**Table of Poisson's ratio, mean nearest-neighbour distance, Young's modulus and elastic constant C13 for crystals of space group P3m1**

The table below lists the Poisson's ratio, mean nearest-neighbour distance, Young's modulus and elastic constant C13 of 17 crystals of space group P3m1, which I calculated with Stillinger-Weber in LAMMPS.

```
crystal      Poisson's ratio  mean nearest-neighbour distance (Å)  Young's modulus (GPa)  C13 (GPa)
Zn5Cd3S8              0.3125                                2.373                     93      53.67
Zn6Te3Se2S            0.3219                                2.497                     89      51.65
ZnHgSe2               0.3307                                2.497                     61      38.66
Cd5HgSe2S4            0.2558                                2.540                     87      32.76
Hg3SeS2               0.3408                                2.550                     60      44.28
Zn2HgTe2S             0.3496                                2.561                     61      47.65
Zn5HgTe5S             0.3386                                2.578                     56      41.59
Zn6Te5Se              0.3248                                2.590                     62      40.58
Cd8Te4SeS3            0.2745                                2.611                     66      29.64
Cd2HgSe3              0.2845                                2.622                     68      32.22
Hg3TeSeS              0.3515                                2.625                     45      38.19
Zn3Hg3Te5S            0.3495                                2.634                     44      36.70
Cd6Te3Se2S            0.2791                                2.645                     64      29.08
Hg6Te3Se2S            0.3480                                2.652                     44      34.95
Cd2HgTe2S             0.3046                                2.661                     56      31.58
ZnCdHgTe3             0.3274                                2.715                     48      31.13
Cd2Hg2Te3Se           0.3212                                2.736                     48      29.87
```

Looking at the Young's moduli and Poisson's ratios together, a higher Young's modulus is mostly accompanied by a lower Poisson's ratio. For Zn2HgTe2S and ZnCdHgTe3, the trend is reversed: Zn2HgTe2S has the higher Young's modulus of the two (61 GPa and 48 GPa), but the Poisson's ratio of Zn2HgTe2S (0.3496) is higher than that of ZnCdHgTe3 (0.3274). Along Zn6Te3Se2S 0.3219, Cd6Te3Se2S 0.2791, Hg6Te3Se2S 0.3480, where only one element changes down a group, the Poisson's ratio is not monotonic.